The table lists the band gap, lattice parameter c and maximum zone-centre phonon frequency without LO shift of 16 crystals with the wurtzite structure, calculated with PBE in the unnamed code. The band gaps here come from PBE, which usually underestimates them compared with measurement.

| crystal | band gap (eV) | c (Å) | max. phonon at Γ, no LO shift (cm⁻¹) |
|---|---|---|---|
| GeSn | 0.0 | 7.2058 | 225.80 |
| CdO | 0.0 | 5.7956 | 418.43 |
| CuO | 0.0 | 5.3915 | 478.45 |
| SiGe | 0.4 | 6.5107 | 395.71 |
| CdSe | 0.5 | 7.1542 | 173.11 |
| CuCl | 0.6 | 6.3211 | 245.43 |
| CdTe | 0.6 | 7.6650 | 134.00 |
| ZnO | 0.7 | 5.2937 | 508.49 |
| SnC | 0.8 | 5.8791 | 615.15 |
| CuI | 1.1 | 7.0559 | 136.40 |
| ZnS | 2.1 | 6.3056 | 321.26 |
| SiC | 2.3 | 5.0743 | 815.00 |
| GeC | 2.4 | 5.3445 | 733.55 |
| MgS | 3.4 | 6.4915 | 326.77 |
| AlN | 4.0 | 5.0181 | 704.81 |
| LiI | 4.4 | 7.4030 | 290.87 |

On the whole, the maximum zone-centre phonon frequency without LO shift tends to be lower where the lattice parameter c is larger. LiI and CuI run against this trend. The lattice parameter c of LiI is larger (7.4030 Å versus 7.0559 Å), while its maximum zone-centre phonon frequency without LO shift is higher (290.87 cm⁻¹ versus 136.40 cm⁻¹). Of the crystals listed, SiC has the highest maximum zone-centre phonon frequency without LO shift (815.00 cm⁻¹) and CdTe the lowest (134.00 cm⁻¹).